I computed the maximum gap near the Fermi level, change in volume per atom and substitution energy of 8 point defects in crystals that contain nitrogen at the PBE level with the unnamed code, and the table below summarizes the values.

<table>
<tr><th>crystal</th><th>crystal structure</th><th>defect</th><th>max. gap near the Fermi level (eV)</th><th>change in volume (%)</th><th>substitution energy (eV)</th></tr>
<tr><td>ScGa2N3</td><td>P6_3mc</td><td>As-doped, cell of 48 atoms</td><td>0.790</td><td>2.849</td><td>1.7</td></tr>
<tr><td>AlGa5N6</td><td>P3m1</td><td>Pb-doped, cell of 48 atoms</td><td>1.239</td><td>2.562</td><td>4.5</td></tr>
<tr><td>GaN</td><td>wurtzite</td><td>Er-doped, cell of 36 atoms</td><td>0.877</td><td>2.535</td><td>-0.7</td></tr>
<tr><td>SiGeSnN4</td><td>P2_1/m</td><td>Ce-doped, cell of 28 atoms</td><td>1.072</td><td>2.204</td><td>-2.6</td></tr>
<tr><td>Si3N4</td><td>P31c</td><td>C-doped, cell of 28 atoms</td><td>3.321</td><td>1.319</td><td>3.5</td></tr>
<tr><td>V3Bi3N8</td><td>Pm</td><td>Sn-doped, cell of 28 atoms</td><td>0.680</td><td>1.072</td><td>4.0</td></tr>
<tr><td>Y3In2N5</td><td>R-3m</td><td>Cd-doped, cell of 30 atoms</td><td>1.611</td><td>0.515</td><td>1.5</td></tr>
<tr><td>TaNb2N3</td><td>Cm</td><td>Mo-doped, cell of 36 atoms</td><td>0.404</td><td>-0.410</td><td>1.7</td></tr>
</table>

In this table I see no clear relation between the maximum gap near the Fermi level and the change in volume per atom. The mean change in volume per atom is 2.649 % among the 3 crystals that contain gallium and 0.940 % among the others. As-doped ScGa2N3 has the largest change in volume per atom in the table, at 2.849 %, while the smallest change in volume per atom, -0.410 %, belongs to Mo-doped TaNb2N3. All defects considered here are neutral. I give their energies for atoms exchanged with the pure elements.